### Table of mean nearest-neighbour distance and surface energy for films with (110) faces

For 11 films with (110) faces, the mean nearest-neighbour distance and surface energy were calculated with PET-OMat-S. The program used was UPET 0.3.1. The table below shows the results.

```
crystal        crystal structure    film  mean nearest-neighbour distance (Å)  surface energy (J/m²)
NbAlRu2(110)             Heusler   8.7 Å                                2.623                    2.5
NiPt(110)                 P4/mmm  15.4 Å                                2.618                    2.1
VW2Si6(110)                 Immm   8.8 Å                                2.547                    2.1
Fe2Co3Ni(110)               Pmm2   4.0 Å                                2.401                    2.1
CoNi2Pd2(110)               I4mm   3.7 Å                                2.420                    1.8
Nb3ZnNi(110)                I4mm   7.0 Å                                2.648                    1.8
HfCoSi(110)         half-Heusler   4.0 Å                                2.307                    1.6
CoPd(110)                   Pmmm   4.2 Å                                2.484                    1.5
CoNiSiGe(110)               P4mm   8.9 Å                                2.345                    0.9
SrCaN(110)                  P2/m   9.5 Å                                2.418                    0.4
CrS2(110)                  I-42d   7.2 Å                                2.203                    0.0
```

Nb3ZnNi(110) has the largest mean nearest-neighbour distance, 2.648 Å. CrS2(110) has the smallest, 2.203 Å. In general, the mean nearest-neighbour distance is larger where the surface energy is higher, although there are exceptions. Compare Fe2Co3Ni(110) and CoPd(110). Fe2Co3Ni(110) has the higher surface energy, 2.1 J/m² against 1.5 J/m². Its mean nearest-neighbour distance, however, is smaller: 2.401 Å against 2.484 Å.